On the density and isotopically pure lattice thermal conductivity at 300 K of crystals with the zinc-blende structure

We consider here 6 crystals with the zinc-blende structure, whose density and isotopically pure lattice thermal conductivity at 300 K were computed with PBEsol in the unnamed code and are listed in the table that follows.

| crystal | density (g/cm³) | lattice thermal conductivity at 300 K, single isotopes (W/(m K)) |
|---|---|---|
| InSb | 5.673 | 14.8 |
| InAs | 5.588 | 24.7 |
| HgTe | 7.901 | 2.3 |
| InP | 4.768 | 67.4 |
| GaSb | 5.572 | 32.5 |
| CdTe | 5.834 | 6.8 |

Without exception, a crystal that precedes another in density follows it in isotopically pure lattice thermal conductivity at 300 K. Down the group, the isotopically pure lattice thermal conductivity at 300 K decreases steadily: InP 67.4 W/(m K), InAs 24.7 W/(m K), InSb 14.8 W/(m K).